Calculated surface energy and mean nearest-neighbour distance for films that contain carbon

The table covers 9 films that contain carbon. For each one it lists the surface energy and mean nearest-neighbour distance, as calculated in MACE with MACE-MPA-0.

| crystal | crystal structure | film | surface energy (J/m²) | mean nearest-neighbour distance (Å) |
|---|---|---|---|---|
| SiC2(11-20) | P3m1 | 4.4 Å | 1.39 | 1.6307 |
| SiGe2C(010) | Cm | 4.7 Å | 0.70 | 1.9885 |
| TiVC2(11-20) | R-3m | 7.5 Å | 2.88 | 2.0286 |
| Ta2W2CN3(11-20) | P3m1 | 5.8 Å | 2.17 | 2.0654 |
| TiTaC2(11-20) | R-3m | 4.6 Å | 3.23 | 2.1206 |
| SrHfCO(11-20) | R3m | 3.4 Å | 0.94 | 2.1300 |
| Hf2TiCN2(010) | Imm2 | 9.0 Å | 1.56 | 2.1712 |
| HfC(001) | rock salt | 4.7 Å | 1.99 | 2.2144 |
| Hf2CN(010) | Pmmn | 9.2 Å | 1.79 | 2.2214 |

Knowing the mean nearest-neighbour distance of a crystal here tells you little about its surface energy.